# Films with (11-20) faces: band gap and ionisation energy

For 9 films with (11-20) faces, we worked out the band gap and ionisation energy. The method was PBE, and the program was GPAW 26.7.0. The table shows the values. The crystal structures were relaxed with PBEsol before these calculations.

```
crystal,crystal structure,film,band gap (eV),ionisation energy (eV)
Zn2PI(11-20),R3m,4.0 Å,2.67,5.85
Zn2SeS(11-20),R3m,5.8 Å,2.22,5.81
AlGaAsN(11-20),P3m1,3.6 Å,2.27,5.32
Ga2AsN(11-20),R3m,3.6 Å,2.22,5.31
Hg2TeS(11-20),P3m1,8.8 Å,0.92,5.25
In3SbAs2(11-20),P3m1,6.6 Å,0.36,4.68
Al2BiAs(11-20),P3m1,6.4 Å,0.26,4.53
ScInN2(11-20),P3m1,5.3 Å,0.94,4.44
Ge2Sn(11-20),P3m1,"8.5 Å, H-capped",0.83,4.35
```

There is a trend in the table. Crystals with a higher ionisation energy tend to have a larger band gap. In3SbAs2(11-20) does not fit the trend when compared with ScInN2(11-20). It has the higher ionisation energy of the two (4.68 eV and 4.44 eV). However, its band gap is smaller (0.36 eV and 0.94 eV). For ionisation energy, Ga2AsN(11-20) and Hg2TeS(11-20) are almost equal (5.31 eV and 5.25 eV). For band gap, they are clearly apart (2.22 eV and 0.92 eV). Of all the crystals, Zn2PI(11-20) has the largest band gap (2.67 eV). Al2BiAs(11-20) has the smallest band gap (0.26 eV).